The table below lists the density of states near the Fermi level and volume per atom of 10 crystals that contain niobium, all calculated with PW91 in SIESTA.

```
crystal     structure  DOS within 0.2 eV of the Fermi level (states/eV per atom)  volume per atom (Å³)
NbP         NiAs type                                                        0.4                16.112
Nb2Cu          P4/mmm                                                        0.7                18.152
TiNbAl4          Amm2                                                        0.6                16.482
TaNb5            P2/m                                                        1.5                18.183
Nb3Sn      Cu3Au type                                                        1.0                18.976
NaScNb2O6      P4/mmm                                                        0.5                12.650
Sr2HfNbO6        I4/m                                                        0.3                13.705
TiTa2NbN4        P2/m                                                        0.5                10.575
ZrNbF6          Fm-3m                                                        1.1                18.249
NbAl3          I4/mmm                                                        0.1                16.072
```

At one end of the range sits TaNb5, whose density of states near the Fermi level is 1.5 states/eV per atom, and at the other end sits NbAl3, with 0.1 states/eV per atom. The density of states near the Fermi level and the volume per atom broadly rise together: a higher density of states near the Fermi level usually comes with a larger volume per atom.

TiTa2NbN4 and NbAl3 run against this tendency. Although the density of states near the Fermi level of TiTa2NbN4 is higher, 0.5 states/eV per atom as against 0.1 states/eV per atom, its volume per atom (10.575 Å³) is smaller than that of NbAl3 (16.072 Å³). A further case is TaNb5 compared with Nb3Sn: the density of states near the Fermi level of TaNb5 is higher (1.5 states/eV per atom against 1.0 states/eV per atom), and still its volume per atom of 18.183 Å³ is smaller than the 18.976 Å³ found for Nb3Sn.